Listed here are 11 crystals that contain oxygen together with their volume per atom, static permittivity, elastic constant C33 and band gap, each calculated with PBE in Quantum ESPRESSO.

```json
[
  {"crystal": "SiO2 (P3_221)", "volume per atom (Å³)": 13.4, "static relative permittivity": 5, "C33 (GPa)": 90, "band gap (eV)": 5.703},
  {"crystal": "SiGeO4 (I-4)", "volume per atom (Å³)": 15.8, "static relative permittivity": 5, "C33 (GPa)": 67, "band gap (eV)": 4.658},
  {"crystal": "LaLuO3 (P3m1)", "volume per atom (Å³)": 14.6, "static relative permittivity": 23, "C33 (GPa)": 138, "band gap (eV)": 4.223},
  {"crystal": "Y2O3 (P-3m1)", "volume per atom (Å³)": 13.8, "static relative permittivity": 22, "C33 (GPa)": 172, "band gap (eV)": 4.176},
  {"crystal": "HfO2 (P4_2/mnm)", "volume per atom (Å³)": 12.7, "static relative permittivity": 27, "C33 (GPa)": 463, "band gap (eV)": 3.958},
  {"crystal": "ZrO2 (I4_1/amd)", "volume per atom (Å³)": 14.6, "static relative permittivity": 17, "C33 (GPa)": 210, "band gap (eV)": 3.910},
  {"crystal": "ZrO2 (P4_2/mnm)", "volume per atom (Å³)": 13.1, "static relative permittivity": 43, "C33 (GPa)": 437, "band gap (eV)": 3.565},
  {"crystal": "LiNbO3 (R3c)", "volume per atom (Å³)": 10.9, "static relative permittivity": 37, "C33 (GPa)": 217, "band gap (eV)": 3.522},
  {"crystal": "Mg3ZnO4 (P4/mmm)", "volume per atom (Å³)": 9.8, "static relative permittivity": 14, "C33 (GPa)": 256, "band gap (eV)": 2.490},
  {"crystal": "AlInO3 (R3c)", "volume per atom (Å³)": 10.5, "static relative permittivity": 14, "C33 (GPa)": 244, "band gap (eV)": 2.314},
  {"crystal": "SnO2 (P3_121)", "volume per atom (Å³)": 18.3, "static relative permittivity": 8, "C33 (GPa)": 43, "band gap (eV)": 1.873}
]
```

Of the crystals in the table, HfO2 has the highest elastic constant C33 (463 GPa) and SnO2 the lowest (43 GPa). There is a general tendency for the elastic constant C33 to be lower in crystals whose volume per atom is larger. The tendency does not hold for ZrO2 (I4_1/amd) and SiO2. Although the volume per atom of ZrO2 (I4_1/amd) is larger (14.6 Å³, compared with 13.4 Å³), its elastic constant C33 of 210 GPa is higher than the 90 GPa of SiO2. The comparison of HfO2 with Mg3ZnO4 gives one more exception. HfO2 has the larger volume per atom (12.7 Å³, against 9.8 Å³ for Mg3ZnO4), while its elastic constant C33 of 463 GPa is nonetheless higher than the 256 GPa found for Mg3ZnO4.